Crystals of two elements and their degree of spin polarisation near the Fermi level and density of states near the Fermi level

Here we have 7 crystals of two elements, and for each of them the degree of spin polarisation near the Fermi level and density of states near the Fermi level as calculated with PBE. The calculations were run in VASP 6.6.1.

\begin{tabular}{lrrr}
\hline
crystal & structure & degree of spin polarisation (\%) & DOS within 0.2 eV of the Fermi level (states/eV per atom) \\
\hline
Ni2Au & C2/m & 74 & 1.5 \\
Fe4Ni & C2/m & 43 & 0.9 \\
FeO & C2/m & 20 & 0.6 \\
FePt & CsCl type & 80 & 1.4 \\
CoTe2 & Pnnm & 8 & 0.8 \\
Fe2B & I4/mcm & 21 & 0.8 \\
Ni5Pd2 & Immm & 80 & 1.7 \\
\hline
\end{tabular}

The 3 crystals that contain nickel have a mean degree of spin polarisation near the Fermi level of 66 %, the others one of 32 %. As a rule, though not a strict one, the crystals with a higher degree of spin polarisation near the Fermi level are also those with a higher density of states near the Fermi level. The tendency does not always hold. For FeO the degree of spin polarisation near the Fermi level is 20 %, for CoTe2 it is 8 %. The density of states near the Fermi level of FeO is 0.6 states/eV per atom, which is lower than the 0.8 states/eV per atom of CoTe2.